Results for films that contain germanium: density of states near the Fermi level, work function, surface energy and mean nearest-neighbour distance

Using the unnamed code with r2SCAN, we obtained the density of states near the Fermi level, work function, surface energy and mean nearest-neighbour distance of 12 films that contain germanium, listed in the table below.

<table>
<tr><th>crystal</th><th>crystal structure</th><th>film</th><th>DOS within 0.2 eV of the Fermi level (states/eV per atom)</th><th>work function (eV)</th><th>surface energy (J/m²)</th><th>mean nearest-neighbour distance (Å)</th></tr>
<tr><td>MoGeO2(11-20)</td><td>R-3m</td><td>5.6 Å</td><td>0.265</td><td>4.292</td><td>0.9</td><td>2.0260</td></tr>
<tr><td>CoNiSiGe(010)</td><td>Pmc2_1</td><td>11.6 Å</td><td>0.321</td><td>4.371</td><td>2.3</td><td>2.2574</td></tr>
<tr><td>BaAg2Ge2(100)</td><td>I4/mmm</td><td>6.8 Å</td><td>0.416</td><td>3.648</td><td>0.8</td><td>2.7299</td></tr>
<tr><td>TiVGe4(110)</td><td>F222</td><td>4.2 Å</td><td>0.424</td><td>4.530</td><td>1.0</td><td>2.5659</td></tr>
<tr><td>ZrTiSi3Ge(100)</td><td>C2</td><td>10.9 Å</td><td>0.451</td><td>4.022</td><td>1.5</td><td>2.5335</td></tr>
<tr><td>ZrPtGe2(100)</td><td>Pmn2_1</td><td>8.1 Å</td><td>0.459</td><td>4.128</td><td>1.3</td><td>2.5818</td></tr>
<tr><td>WGe2(100)</td><td>I4/mmm</td><td>14.9 Å</td><td>0.463</td><td>4.883</td><td>2.1</td><td>2.6502</td></tr>
<tr><td>WSiGe(100)</td><td>I4mm</td><td>9.8 Å</td><td>0.546</td><td>4.885</td><td>2.5</td><td>2.5914</td></tr>
<tr><td>NiPtGe2(010)</td><td>Pmn2_1</td><td>5.6 Å</td><td>0.554</td><td>4.653</td><td>1.4</td><td>2.3531</td></tr>
<tr><td>NiPtGe(100)</td><td>Pmmn</td><td>5.6 Å</td><td>0.556</td><td>4.918</td><td>1.3</td><td>2.3441</td></tr>
<tr><td>V2Ru3Ge2(11-20)</td><td>R3m</td><td>4.1 Å</td><td>0.739</td><td>4.478</td><td>2.1</td><td>2.3675</td></tr>
<tr><td>IrRuSiGe(110)</td><td>P4mm</td><td>4.1 Å</td><td>0.851</td><td>4.997</td><td>1.5</td><td>2.5188</td></tr>
</table>

- The density of states near the Fermi level and the work function tend to move together. Where the density of states near the Fermi level is higher, the work function is mostly larger too.
- ZrTiSi3Ge(100) and CoNiSiGe(010) go against this tendency. ZrTiSi3Ge(100) has the higher density of states near the Fermi level (0.451 states/eV per atom against 0.321 states/eV per atom), yet its work function, 4.022 eV, is smaller than that of CoNiSiGe(010), 4.371 eV.
- With densities of states near the Fermi level of 0.416 states/eV per atom and 0.424 states/eV per atom, BaAg2Ge2(100) and TiVGe4(110) are close in density of states near the Fermi level. Their work functions differ clearly, at 3.648 eV and 4.530 eV.